# Crystals of four elements: formation energy and maximum atomic spin moment

This table reports calculated formation energy and maximum atomic spin moment for 13 crystals of four elements. The calculations were made with rev-vdW-DF2 in VASP 6.6.1. The mean atomic mass follows directly from the formula and does not depend on the calculations.

```json
[
  {"crystal": "FeBPN", "structure": "P-6m2", "formation energy (eV/atom)": 0.1950, "max. spin moment of an atom (μB)": 1.175, "mean atomic mass (u)": 28},
  {"crystal": "FeC2N2O2", "structure": "C2/m", "formation energy (eV/atom)": -0.3725, "max. spin moment of an atom (μB)": 3.521, "mean atomic mass (u)": 20},
  {"crystal": "CdCuGe2O4", "structure": "P4mm", "formation energy (eV/atom)": -0.8799, "max. spin moment of an atom (μB)": 0.481, "mean atomic mass (u)": 48},
  {"crystal": "CdCu2SnO4", "structure": "P4mm", "formation energy (eV/atom)": -0.7863, "max. spin moment of an atom (μB)": 0.098, "mean atomic mass (u)": 53},
  {"crystal": "FeBiSO2", "structure": "Pmm2", "formation energy (eV/atom)": -0.7697, "max. spin moment of an atom (μB)": 2.752, "mean atomic mass (u)": 66},
  {"crystal": "MnCuTeSe", "structure": "Pmm2", "formation energy (eV/atom)": -0.1521, "max. spin moment of an atom (μB)": 3.310, "mean atomic mass (u)": 81},
  {"crystal": "LiCoPO4", "structure": "Pnma", "formation energy (eV/atom)": -1.9833, "max. spin moment of an atom (μB)": 2.600, "mean atomic mass (u)": 23},
  {"crystal": "CrAgP2Se6", "structure": "C2", "formation energy (eV/atom)": -0.2015, "max. spin moment of an atom (μB)": 2.848, "mean atomic mass (u)": 70},
  {"crystal": "VReTe2Se2", "structure": "P-6m2", "formation energy (eV/atom)": -0.1855, "max. spin moment of an atom (μB)": 0.773, "mean atomic mass (u)": 108},
  {"crystal": "Mn2TeSeS2", "structure": "Pm", "formation energy (eV/atom)": -0.5089, "max. spin moment of an atom (μB)": 2.695, "mean atomic mass (u)": 63},
  {"crystal": "Mn2As2CO2", "structure": "C2/m", "formation energy (eV/atom)": -0.2839, "max. spin moment of an atom (μB)": 4.083, "mean atomic mass (u)": 43},
  {"crystal": "Cr2SeBr2O", "structure": "Pmm2", "formation energy (eV/atom)": -0.8829, "max. spin moment of an atom (μB)": 3.072, "mean atomic mass (u)": 60},
  {"crystal": "V2WMoTe8", "structure": "P-6m2", "formation energy (eV/atom)": -0.2246, "max. spin moment of an atom (μB)": 0.850, "mean atomic mass (u)": 117}
]
```

The maximum atomic spin moment ranges from 0.098 μB for CdCu2SnO4 to 4.083 μB for Mn2As2CO2. In this table, the mean atomic mass and the maximum atomic spin moment show no clear relation to each other. The 3 crystals that contain manganese have a mean maximum atomic spin moment of 3.363 μB, and the others one of 1.817 μB.